Listed here are 10 films with (110) faces together with their net spin moment per atom, work function, mean nearest-neighbour distance and density of states near the Fermi level, which were computed with PBE using VASP 6.6.1.

<table>
<tr><th>crystal</th><th>crystal structure</th><th>film</th><th>net moment per atom (μB)</th><th>work function (eV)</th><th>mean nearest-neighbour distance (Å)</th><th>DOS within 0.2 eV of the Fermi level (states/eV per atom)</th></tr>
<tr><td>NiPt(110)</td><td>–</td><td>8 Å, Pt at the surface</td><td>0.51</td><td>5.250</td><td>2.593</td><td>1.654</td></tr>
<tr><td>Ni5Pd2(110)</td><td>–</td><td>9 Å, Pd at the surface</td><td>0.58</td><td>4.761</td><td>2.477</td><td>1.630</td></tr>
<tr><td>AlCoNi(110)</td><td>half-Heusler</td><td>5.8 Å</td><td>0.53</td><td>4.619</td><td>2.313</td><td>1.287</td></tr>
<tr><td>Fe2Ni3(110)</td><td>I4/mmm</td><td>3.5 Å</td><td>1.58</td><td>4.623</td><td>2.420</td><td>1.129</td></tr>
<tr><td>Fe3Ni5Ru2(110)</td><td>–</td><td>9 Å, Ru at the surface</td><td>1.45</td><td>4.806</td><td>2.493</td><td>1.070</td></tr>
<tr><td>Fe(110)</td><td>fcc</td><td>4.9 Å</td><td>2.74</td><td>3.995</td><td>2.460</td><td>0.939</td></tr>
<tr><td>ZnFeCo2(110)</td><td>P4/mmm</td><td>4.0 Å</td><td>1.45</td><td>4.460</td><td>2.412</td><td>0.922</td></tr>
<tr><td>MnFeNi4Si2(110)</td><td>–</td><td>8 Å, Fe at the surface</td><td>0.96</td><td>4.675</td><td>2.420</td><td>0.853</td></tr>
<tr><td>Fe2CoNiB2(110)</td><td>Fmm2</td><td>5.4 Å</td><td>0.98</td><td>4.457</td><td>2.048</td><td>0.787</td></tr>
<tr><td>MnBeNi4Si2(110)</td><td>–</td><td>8 Å, Be at the surface</td><td>0.49</td><td>5.011</td><td>2.334</td><td>0.547</td></tr>
</table>

In general, a larger net spin moment per atom goes along with a smaller work function in this set. Fe3Ni5Ru2(110) and AlCoNi(110) go against this: Fe3Ni5Ru2(110) has the larger net spin moment per atom of the two (1.45 μB against 0.53 μB), yet its work function is larger (4.806 eV against 4.619 eV). Fe2Ni3(110) and Fe2CoNiB2(110) likewise depart from the tendency, since Fe2Ni3(110) has the larger net spin moment per atom (1.58 μB versus 0.98 μB) while its work function of 4.623 eV is larger than the 4.457 eV found for Fe2CoNiB2(110). The net spin moment per atom ranges from 0.49 μB for MnBeNi4Si2(110) up to 2.74 μB for Fe(110).